# Mean nearest-neighbour distance and work function for a set of films with (110) faces that contain palladium

Table contents: mean nearest-neighbour distance and work function of 8 films with (110) faces that contain palladium, from PBE calculations performed with SIESTA.

```
crystal          crystal structure                     film  mean nearest-neighbour distance (Å)  work function (eV)
Zr2ZnPd(110)                     –  10 Å, Pd at the surface                                2.864                3.94
PdF4(110)                   I4_1md                    9.3 Å                                1.915                8.53
Zr4Zn2AuPd(110)                  –  10 Å, Au at the surface                                2.869                4.02
Al4Cu2AgPd(110)                  –   8 Å, Pd at the surface                                2.586                4.24
AlPd(110)                CsCl type                   10.8 Å                                2.605                4.58
Co3PdPt2(110)                    –  11 Å, Pd at the surface                                2.576                4.52
Zr4Zn2CoPd(110)                  –  10 Å, Co at the surface                                2.730                3.67
Zr4Zn2PdPt(110)                  –  10 Å, Pt at the surface                                2.828                4.04
```

The work function of PdF4(110), 8.53 eV, is the maximum of the set. The minimum, 3.67 eV, belongs to Zr4Zn2CoPd(110). A larger mean nearest-neighbour distance is mostly accompanied by a smaller work function.

Compared with Zr4Zn2CoPd(110), Zr4Zn2AuPd(110) has a larger mean nearest-neighbour distance (2.869 Å against 2.730 Å), while its work function is larger (4.02 eV against 3.67 eV). Averaged over the 4 crystals that contain zirconium, the work function is 3.92 eV. The other crystals average 5.47 eV.